**Computed electron affinity, ionisation energy and band gap in single layers**

The table below lists the electron affinity, ionisation energy and band gap of 20 single layers, all calculated with PBEsol in VASP 6.6.1.

| crystal | electron affinity (eV) | ionisation energy (eV) | band gap (eV) |
|---|---|---|---|
| CdSnAs2S6 | 4.609 | 5.717 | 1.109 |
| Ge4TeSe2S | 3.382 | 4.266 | 0.884 |
| MoS3 | 5.552 | 6.091 | 0.539 |
| SnPbI2Br2 | 4.161 | 6.086 | 1.925 |
| AlBAs2 | 3.715 | 5.152 | 1.437 |
| InBr | 2.733 | 4.960 | 2.227 |
| Hf2SnSe6 | 5.354 | 5.733 | 0.379 |
| Ge4Se3S | 3.429 | 4.380 | 0.951 |
| MnBi2Se4 | 4.589 | 5.144 | 0.555 |
| ThTe3 | 4.963 | 5.525 | 0.562 |
| ZrSn3S8 | 5.882 | 6.554 | 0.672 |
| AlClO | 1.918 | 7.838 | 5.920 |
| Mg3Br5Cl | 2.449 | 7.347 | 4.897 |
| Hf4SnSe10 | 5.368 | 5.612 | 0.244 |
| CuTe2Br | 4.168 | 5.105 | 0.937 |
| TiCdCl6 | 5.736 | 7.765 | 2.029 |
| AlGaPBr | 4.934 | 5.373 | 0.439 |
| CsF | 0.700 | 5.156 | 4.456 |
| BP | 4.295 | 5.167 | 0.871 |
| Hf2SnSe3S3 | 5.469 | 5.901 | 0.433 |

Of all entries, ZrSn3S8 shows the largest electron affinity and CsF the smallest. On the whole, the electron affinity is smaller where the band gap is larger, although the trend is not strict.

An example of an exception is provided by TiCdCl6 and MnBi2Se4. The band gap is larger for TiCdCl6 (2.029 eV) than for MnBi2Se4 (0.555 eV), but the electron affinity is larger for TiCdCl6, at 5.736 eV against 4.589 eV. ZrSn3S8 and Hf2SnSe6 form one more exception. The band gap is larger for ZrSn3S8 (0.672 eV) than for Hf2SnSe6 (0.379 eV), whereas the electron affinity of ZrSn3S8 is larger, with 5.882 eV against 5.354 eV for Hf2SnSe6. For the 3 entries that contain hafnium, the mean electron affinity comes to 5.397 eV. The other entries average 3.954 eV.